The following data cover 10 films that contain iridium. For each, the table gives the density of states near the Fermi level and work function, calculated with LDA in SIESTA. The crystal structures were relaxed beforehand with r2SCAN, a different method from the one used for the values here.

| crystal | crystal structure | film | DOS within 0.2 eV of the Fermi level (states/eV per atom) | work function (eV) |
|---|---|---|---|---|
| IrRuO4(010) | Cmmm | 9.5 Å | 0.562 | 6.002 |
| IrO2(110) | I4_1/amd | 4.1 Å | 0.881 | 5.369 |
| IrW(001) | Pmma | 19.2 Å | 0.737 | 5.071 |
| VIr3(311) | Cu3Au type | 6.9 Å | 1.055 | 4.792 |
| CdIr4(10-11) | R-3m | 9.5 Å | 1.131 | 4.772 |
| GaNiIrBi(100) | Pmn2_1 | 5.9 Å | 0.676 | 4.641 |
| IrRu3(100) | Imm2 | 4.1 Å | 1.772 | 4.602 |
| ZrIr2MoSi2(100) | Pmn2_1 | 3.8 Å | 0.822 | 4.465 |
| NbIrSi(001) | Pnma | 10.9 Å | 0.711 | 4.326 |
| Ba2IrO4(100) | I4/mmm | 10.0 Å | 0.674 | 3.127 |

Sorting the table by the density of states near the Fermi level leaves the work function without any clear pattern. The highest density of states near the Fermi level in the table belongs to IrRu3(100) (1.772 states/eV per atom). The lowest density of states near the Fermi level belongs to IrRuO4(010) (0.562 states/eV per atom). Although the density of states near the Fermi level of GaNiIrBi(100) (0.676 states/eV per atom) is close to that of Ba2IrO4(100) (0.674 states/eV per atom), their work functions are well apart, at 4.641 eV and 3.127 eV.